This entry records the distance to the site's neighbours and change in volume per atom of 7 point defects in crystals that contain carbon. The values came from PBEsol calculations run in VASP.

```
crystal   crystal structure                                              defect  mean distance to neighbours (Å)  change in volume (%)
ZrSiC2                 P3m1                                            8.33% Ta                            2.043                −0.603
HfSiC2               P6_3mc  6.25% As, +0.8% biaxial strain in the (0001) plane                            2.446                 2.581
TiSiC2                 P3m1                                            16.7% In                            2.167                 3.917
Hf2NbCN2               Pmm2                                               25% O                            2.315                 0.608
Si7C                  P-4m2                           N-doped, cell of 32 atoms                            2.057                −0.222
TiSi5C6                P3m1                                             16.7% N                            1.924                −1.373
Zr2HfCN2               P3m1                          Sn-doped, cell of 24 atoms                            2.355                 2.008
```

- The change in volume per atom was largest for TiSiC2 with 16.7% In (3.917 %) and smallest for TiSi5C6 with 16.7% N (−1.373 %).
- The table showed a tendency for the distance to the site's neighbours to be larger in crystals whose change in volume per atom was larger.
- One case ran the other way: TiSiC2 with 16.7% In, with the larger change in volume per atom (3.917 % against 2.008 % for Sn-doped Zr2HfCN2), had a distance to the site's neighbours of 2.167 Å, smaller than the 2.355 Å of Sn-doped Zr2HfCN2.